# Table of maximum atomic spin moment and density of states near the Fermi level for films with (100) faces that contain silicon

Below are the maximum atomic spin moment and density of states near the Fermi level of 8 films with (100) faces that contain silicon. Each value was computed with PBE in the unnamed plane-wave code.

```json
[
  {"crystal": "CrCoSi2(100)", "crystal structure": "P2_1", "film": "9.1 Å", "max. spin moment of an atom (μB)": 1.4, "DOS within 0.2 eV of the Fermi level (states/eV per atom)": 0.77},
  {"crystal": "Mn2SiGe(100)", "crystal structure": "P2_1", "film": "4.6 Å", "max. spin moment of an atom (μB)": 2.8, "DOS within 0.2 eV of the Fermi level (states/eV per atom)": 0.66},
  {"crystal": "Mn3Fe3Si4Ge8(100)", "crystal structure": "–", "film": "9 Å, Si at the surface", "max. spin moment of an atom (μB)": 2.2, "DOS within 0.2 eV of the Fermi level (states/eV per atom)": 0.61},
  {"crystal": "Co2Si(100)", "crystal structure": "Pnma", "film": "4.9 Å", "max. spin moment of an atom (μB)": 1.5, "DOS within 0.2 eV of the Fermi level (states/eV per atom)": 1.18},
  {"crystal": "VW2MoSi8(100)", "crystal structure": "–", "film": "9 Å, V at the surface", "max. spin moment of an atom (μB)": 0.8, "DOS within 0.2 eV of the Fermi level (states/eV per atom)": 0.62},
  {"crystal": "LuMnCoSi2(100)", "crystal structure": "I-4m2", "film": "3.9 Å", "max. spin moment of an atom (μB)": 3.2, "DOS within 0.2 eV of the Fermi level (states/eV per atom)": 0.79},
  {"crystal": "HfCoNiSi2(100)", "crystal structure": "I-4m2", "film": "5.6 Å", "max. spin moment of an atom (μB)": 0.3, "DOS within 0.2 eV of the Fermi level (states/eV per atom)": 0.94},
  {"crystal": "Zr2TiVSi4(100)", "crystal structure": "–", "film": "8 Å, V at the surface", "max. spin moment of an atom (μB)": 1.2, "DOS within 0.2 eV of the Fermi level (states/eV per atom)": 0.64}
]
```

Co2Si(100) has the highest density of states near the Fermi level in the table (1.18 states/eV per atom). The lowest density of states near the Fermi level is found for Mn3Fe3Si4Ge8(100) (0.61 states/eV per atom). Here the density of states near the Fermi level and the maximum atomic spin moment do not vary together in any recognizable way. The density of states near the Fermi level hardly differs between Mn3Fe3Si4Ge8(100) and VW2MoSi8(100), 0.61 states/eV per atom against 0.62 states/eV per atom, whereas the maximum atomic spin moment differs clearly, 2.2 μB against 0.8 μB.